Data on crystals of space group P6_3/mmc that contain nitrogen: shear modulus, Debye temperature and mean nearest-neighbour distance

This table collects the calculated shear modulus, Debye temperature and mean nearest-neighbour distance of 17 crystals of space group P6_3/mmc that contain nitrogen. All values come from PBEsol calculations carried out in the unnamed plane-wave code.

```
crystal,shear modulus (GPa),elastic Debye temperature (K),mean nearest-neighbour distance (Å)
HfNbN2,143,530.87,2.22
Hf2InN,97,364.63,2.44
Ti3GaN2,131,694.00,2.18
Ti3InN2,120,617.87,2.21
YNbN2,170,695.23,2.26
Ti3AlN2,135,775.89,2.19
MoN,235,771.93,2.15
Nb2AlN,118,574.43,2.34
V2InN,92,497.04,2.22
AlN,123,919.13,1.91
V2AlN,138,752.68,2.16
TiMoN2,223,852.77,2.13
Hf2AlN,115,433.33,2.40
LuTaN2,195,546.28,2.23
NbMoN2,249,807.11,2.19
ZnWN2,118,492.99,2.13
CaCuN,53,459.21,2.27
```

There is a general tendency for a larger mean nearest-neighbour distance to be accompanied by a lower Debye temperature. Compare YNbN2 with ZnWN2: the mean nearest-neighbour distance is 2.26 Å for YNbN2 and 2.13 Å for ZnWN2, so larger for YNbN2, whereas the Debye temperature of YNbN2, 695.23 K, is higher than that of ZnWN2, 492.99 K. The mean nearest-neighbour distance follows no single direction through the series Ti3AlN2 2.19 Å, Ti3GaN2 2.18 Å, Ti3InN2 2.21 Å. At 2.44 Å, the mean nearest-neighbour distance of Hf2InN is the largest in the table. The mean nearest-neighbour distance of AlN, at 1.91 Å, is the smallest. Although their mean nearest-neighbour distances are almost equal, at 2.26 Å and 2.27 Å, YNbN2 and CaCuN differ clearly in Debye temperature: 695.23 K against 459.21 K.